# Calculated substitution energy and distance to the site's neighbours of point defects in crystals that contain nitrogen

This table contains 17 point defects in crystals that contain nitrogen and their substitution energy and distance to the site's neighbours, each calculated with LDA in VASP 6.6.1.

| crystal | crystal structure | defect | substitution energy (eV) | mean distance to neighbours (Å) |
|---|---|---|---|---|
| Ti2CN | R-3m | O-doped, cell of 28 atoms | -4.429 | 2.169 |
| AlInSbN | R3m | O-doped, cell of 28 atoms | -2.515 | 1.782 |
| Ge3Sn3N8 | Pm | Al-doped, cell of 28 atoms | -2.200 | 1.848 |
| GaN | Cmc2_1 | Al-doped, +1.2% biaxial strain in the (11-20) plane, cell of 32 atoms | -1.798 | 1.898 |
| Al2PN | P3m1 | O-doped, cell of 36 atoms | -1.794 | 2.157 |
| In5BN6 | P31m | Sn-doped, cell of 36 atoms | 0.606 | 2.156 |
| ZrHfN2 | P-6m2 | F-doped, cell of 36 atoms | 0.666 | 2.350 |
| AlGaPN | P3m1 | As-doped, −1% biaxial strain in the (0001) plane, cell of 32 atoms | 0.695 | 2.314 |
| Si3N4 | P31c | O-doped, cell of 28 atoms | 1.098 | 1.809 |
| HfNbN2 | P-3m1 | W-doped, cell of 32 atoms | 2.172 | 2.160 |
| TaNbN2 | Pmm2 | C-doped, cell of 32 atoms | 2.306 | 2.208 |
| GaIn2N3 | P3m1 | Pb-doped, cell of 36 atoms | 2.446 | 2.277 |
| ScAlInN3 | P3m1 | Pb-doped, cell of 24 atoms | 2.788 | 2.364 |
| Sc3InN4 | Cmmm | Hg-doped, cell of 32 atoms | 3.199 | 2.371 |
| AlN | – | Ge-doped, sheet, cell of 32 atoms | 3.431 | 1.787 |
| AlB5N6 | Cm | C-doped, cell of 48 atoms | 4.584 | 1.609 |
| BN | wurtzite | C-doped, cell of 36 atoms | 5.118 | 1.572 |

The highest substitution energy in the table belongs to C-doped BN, at 5.118 eV. The lowest substitution energy belongs to O-doped Ti2CN, at -4.429 eV. The substitution energy and the distance to the site's neighbours show no clear relation in this table. Crystals that contain boron, 3 in number, average a substitution energy of 3.436 eV. The rest average 0.433 eV.

The defect energies refer to neutral defects and to exchange of atoms with the pure elements.